# Results for crystals of space group P4/nmm: elastic constant C13, lattice parameter a, Debye temperature and bulk modulus

For 8 crystals of space group P4/nmm, we calculated the elastic constant C13, lattice parameter a, Debye temperature and bulk modulus with PET-OMat-S+D3(BJ), using UPET 0.3.1. The results are collected in the table.

```
crystal  C13 (GPa)  a (Å)  elastic Debye temperature (K)  bulk modulus (GPa)
TiBrCl        -2.2  4.523                         350.49                54.8
CsMgSb        12.8  4.896                         168.41                20.7
RbMgSb        14.1  4.839                         192.48                23.5
CsCdP         15.1  4.528                         188.66                24.7
RbCdP         16.5  4.488                         210.48                29.3
KCdP          20.3  4.427                         243.75                34.9
CaLiSb        25.9  4.464                         318.55                40.8
LaClO         55.8  4.097                         314.65                76.3
```

The elastic constant C13 and the lattice parameter a tend to move in opposite directions in this table, although not every pair of crystals follows the pattern. RbMgSb and TiBrCl go against this tendency. The elastic constant C13 is 14.1 GPa for RbMgSb and -2.2 GPa for TiBrCl, so it is higher for RbMgSb, but the lattice parameter a of RbMgSb is larger: 4.839 Å compared with 4.523 Å. Look at the series KCdP 20.3 GPa, RbCdP 16.5 GPa, CsCdP 15.1 GPa. One element goes down its group from left to right, and the elastic constant C13 decreases every time. Of all crystals in the table, LaClO has the highest elastic constant C13 (55.8 GPa), and TiBrCl has the lowest elastic constant C13 (-2.2 GPa).